A table of Young's modulus, Poisson's ratio and elastic constant C12 for crystals of four elements

The table below lists the Young's modulus, Poisson's ratio and elastic constant C12 of 9 crystals of four elements, all calculated with PET-OMAD-S in UPET.

```
crystal      structure  Young's modulus (GPa)  Poisson's ratio  C12 (GPa)
KLiMgTe2         I-4m2                  19.19           0.3324        7.7
Mg3Cd2Se2S3        R3m                  41.15           0.3706       47.0
Cd2SnPb2Se5        R3m                  58.82           0.3204       36.0
Zn2CdHgS4         P3m1                  60.23           0.3446       49.7
Ga3In2SbAs4        R3m                  70.81           0.2828       34.8
Al4SbAsP2        P-42m                  91.53           0.2802       54.2
Al2GaIn3N6        P3m1                 176.84           0.3107      103.8
TaVWC3            P3m1                 397.38           0.2911      193.1
Zr2Ti2C3N         R-3m                 405.29           0.2081      120.1
```

The highest Poisson's ratio in the table belongs to Mg3Cd2Se2S3 (0.3706). The lowest Poisson's ratio belongs to Zr2Ti2C3N (0.2081). A higher Poisson's ratio mostly comes with a lower Young's modulus in this table, though not in every case. Counterexample: Al2GaIn3N6, Poisson's ratio 0.3107, Young's modulus 176.84 GPa, against Ga3In2SbAs4, Poisson's ratio 0.2828, Young's modulus 70.81 GPa. The Poisson's ratio is higher for Al2GaIn3N6, the Young's modulus higher. On average, the Poisson's ratio is 0.3452 for the 3 crystals that contain cadmium, and 0.2842 for the others.